**Results for crystals of space group I-4m2 that contain antimony: formation energy and lattice parameter a**

The table below lists the formation energy and lattice parameter a of 8 crystals of space group I-4m2 that contain antimony, calculated with AM05 in VASP 6.6.1.

| crystal | formation energy (eV/atom) | a (Å) |
|---|---|---|
| GeSb2Te4 | -0.011 | 6.0260 |
| GeSb2Te2Se2 | -0.064 | 5.8267 |
| GeSb2Se4 | -0.170 | 5.6557 |
| GeSb2S4 | -0.127 | 5.4233 |
| In3SbAs2 | -0.150 | 4.4352 |
| AlGa4Sb5 | -0.122 | 4.3485 |
| Al3SbAs2 | -0.265 | 4.1421 |
| Ga3SbAs2 | -0.236 | 4.1243 |

There is a general tendency for the lattice parameter a to be larger in crystals whose formation energy is higher, with some departures. An exception is AlGa4Sb5: its formation energy (-0.122 eV/atom) is higher than that of GeSb2Se4 (-0.170 eV/atom), yet its lattice parameter a (4.3485 Å) is smaller than that of GeSb2Se4 (5.6557 Å). The lattice parameter a ranges from 4.1243 Å for Ga3SbAs2 to 6.0260 Å for GeSb2Te4.